### Calculated surface energy and maximum atomic spin moment for films with (001) faces

17 films with (001) faces. Columns: surface energy and maximum atomic spin moment. Values calculated with PBE, run in Quantum ESPRESSO 7.5.

| crystal | crystal structure | film | surface energy (J/m²) | max. spin moment of an atom (μB) |
|---|---|---|---|---|
| MnO(001) | rock salt | 8.9 Å | 0.53 | 4.139 |
| Fe3Ni2(001) | Immm | 20.0 Å | 2.19 | 2.696 |
| VO2(001) | C2/m | 18.5 Å | 0.36 | 0.895 |
| Co(001) | fcc | 5.3 Å | 2.56 | 1.903 |
| Fe2NiPt3(001) | P2/m | 6.6 Å | 1.81 | 3.183 |
| MnS(001) | rock salt | 10.2 Å | 0.32 | 4.152 |
| Li2CrO3(001) | C2/c | 4.7 Å | 0.92 | 1.451 |
| MnTe2(001) | Pa-3 | 12.8 Å | 0.31 | 3.628 |
| FeGe(001) | P2_13 | 4.7 Å | 1.04 | 2.214 |
| Fe2Ni3(001) | Immm | 6.3 Å | 2.32 | 2.790 |
| Mn2Ru3(001) | Immm | 6.6 Å | 2.65 | 2.327 |
| Cr3Se4(001) | C2/m | 17.2 Å | 1.02 | 3.137 |
| MnSi(001) | P2_13 | 9.1 Å | 2.04 | 2.668 |
| CoAs(001) | Pnma | 5.9 Å | 1.06 | 0.000 |
| Co4Ir(001) | C2/m | 16.1 Å | 2.62 | 1.933 |
| Fe2N(001) | Pbcn | 9.5 Å | 1.54 | 2.122 |
| AlCo2Cu2(001) | I4/mmm | 7.3 Å | 1.55 | 0.842 |

The largest maximum atomic spin moment belongs to MnS(001) (4.152 μB) and the smallest to CoAs(001) (0.000 μB). Checked maximum atomic spin moment against surface energy: no clear connection in these data. 4 crystals contain cobalt. Their mean maximum atomic spin moment is 1.169 μB, against 2.723 μB for the rest.